# Table of volume per atom, formation energy and density for crystals that contain antimony

The following table covers 9 crystals that contain antimony. Their volume per atom, formation energy and density are not measured values but results of PET-OMat-S calculations that I carried out with UPET 0.3.1. Unlike the other columns, the mean atomic mass was not calculated but derived from the formula of each crystal.

<table>
<tr><th>crystal</th><th>structure</th><th>mean atomic mass (u)</th><th>volume per atom (Å³)</th><th>formation energy (eV/atom)</th><th>density (g/cm³)</th></tr>
<tr><td>NiSb</td><td>P6_3/mmc</td><td>90</td><td>21.213</td><td>0.029</td><td>7.06</td></tr>
<tr><td>SnSb</td><td>P4/mmm</td><td>120</td><td>29.508</td><td>0.041</td><td>6.77</td></tr>
<tr><td>YSb</td><td>CsCl type</td><td>105</td><td>27.503</td><td>−0.817</td><td>6.36</td></tr>
<tr><td>SnBiSbTe4</td><td>P2</td><td>137</td><td>36.264</td><td>−0.128</td><td>6.28</td></tr>
<tr><td>GaIn4Sb5</td><td>Imm2</td><td>114</td><td>35.178</td><td>−0.112</td><td>5.37</td></tr>
<tr><td>In8Sb3As5</td><td>Pm</td><td>104</td><td>32.208</td><td>−0.172</td><td>5.34</td></tr>
<tr><td>Ga4Sb2AsP</td><td>P1</td><td>79</td><td>26.004</td><td>−0.217</td><td>5.02</td></tr>
<tr><td>Li6SbPTe8</td><td>Amm2</td><td>76</td><td>28.148</td><td>−0.470</td><td>4.48</td></tr>
<tr><td>TiAl2GaSb2As2</td><td>Pmm2</td><td>71</td><td>27.176</td><td>−0.168</td><td>4.31</td></tr>
</table>

The table shows a general trend of higher mean atomic masses in crystals with larger volumes per atom. Compared with NiSb, Li6SbPTe8 has a larger volume per atom, 28.148 Å³ against 21.213 Å³. Its mean atomic mass, however, is lower: 76 u for Li6SbPTe8 and 90 u for NiSb. A similar volume per atom need not mean a similar mean atomic mass. YSb and TiAl2GaSb2As2 have volumes per atom of 27.503 Å³ and 27.176 Å³, but mean atomic masses of 105 u and 71 u.